The following table holds results for 21 point defects in crystals that contain oxygen, namely their change in volume per atom and distance to the site's neighbours. These were computed with SevenNet-0 in SevenNet.

```
crystal    crystal structure                                         defect  change in volume (%)  mean distance to neighbours (Å)
InCuO2                  R-3m                     Ga-doped, cell of 28 atoms                 -2.85                           2.0448
KNbO3                    R3m                                        14.3% W                 -1.21                           1.9025
TiZnO3                Pna2_1                     Al-doped, cell of 40 atoms                 -1.13                           1.9601
Mg4ZnO5                 C2/m                                       8.33% Li                 -0.62                           2.1799
La2AlGaO6                R-3                     Ge-doped, cell of 40 atoms                 -0.40                           1.9325
PbTiO3                  Cmm2  25% In, +1% biaxial strain in the (110) plane                 -0.38                           2.3091
Ba2CaOsO6              Fm-3m                     Rb-doped, cell of 40 atoms                  0.13                           3.0737
SrTiO3      cubic perovskite                                         25% La                  0.35                           2.7541
ScPO4               I4_1/amd                     Si-doped, cell of 36 atoms                  0.63                           1.6404
MgZn4O5                 C2/m                     Al-doped, cell of 30 atoms                  0.65                           1.9833
Mg2ZnO3                P-3m1                                        16.7% N                  0.91                           2.1139
MgZn3O4                 Amm2                     Ga-doped, cell of 32 atoms                  0.93                           1.9085
NbO                    Pm-3m                      B-doped, cell of 24 atoms                  1.30                           2.1558
TaNbO5                    Pm                     Hf-doped, cell of 28 atoms                  1.42                           2.0766
Si3GeO8                 Immm                     Ga-doped, cell of 36 atoms                  2.86                           1.9412
Ba3V2O8                 R-3m                                        3.12% P                  3.23                           2.0939
SiCO4                 I4_1md                     As-doped, cell of 24 atoms                  3.31                           1.7763
InGaZnO4                 R3m                     Cd-doped, cell of 28 atoms                  3.31                           2.1851
CaMoO4                I4_1/a                      S-doped, cell of 24 atoms                  4.94                           2.1748
GeO2                  P3_121                     Te-doped, cell of 27 atoms                  5.56                           1.9888
LaAlO3                I4/mcm                     Hg-doped, cell of 40 atoms                  5.62                           2.2126
```

The two ends of the change in volume per atom column are Hg-doped LaAlO3, whose value of 5.62 % is the largest, and Ga-doped InCuO2, whose value of -2.85 % is the smallest. The values in the table do not show any clear tendency linking the change in volume per atom with the distance to the site's neighbours. Among the crystals, 3 contain titanium. Their mean change in volume per atom is -0.39 %, compared with 1.65 % for the remaining ones.